**Crystals that contain magnesium: minimum direct gaps**

The table lists the minimum direct gaps of 10 crystals that contain magnesium, calculated with SCAN0 in VASP 6.6.1. All structures used here had been relaxed beforehand with r2SCAN. Unlike the other columns, the mean atomic mass was obtained from the formula alone.

| crystal | minimum direct gap (eV) | mean atomic mass (u) |
|---|---|---|
| La2MgSiO6 (R-3) | 6.7 | 43 |
| MgTiO3 (R3c) | 6.4 | 24 |
| LiMgN (half-Heusler) | 4.8 | 15 |
| MgZn3O4 (Pmmm) | 4.4 | 36 |
| LiMgP (half-Heusler) | 4.4 | 21 |
| LiMgAs (half-Heusler) | 3.5 | 35 |
| MgHgS2 (I-42d) | 3.1 | 72 |
| MgHgSe2 (I-42d) | 2.4 | 96 |
| MgCd3O4 (Pmmm) | 2.4 | 53 |
| MgHgTe2 (I-42d) | 2.2 | 120 |

- The largest minimum direct gap was found for La2MgSiO6, at 6.7 eV. The smallest minimum direct gap belonged to MgHgTe2, at 2.2 eV.
- A higher mean atomic mass generally went together with a smaller minimum direct gap.
- La2MgSiO6 was an exception when compared with LiMgP. Its mean atomic mass was higher, 43 u against 21 u, and yet its minimum direct gap was larger, 6.7 eV against 4.4 eV.
- Averaged over the 3 crystals that contain mercury, the minimum direct gap was 2.6 eV. For the remaining crystals the mean was 4.7 eV.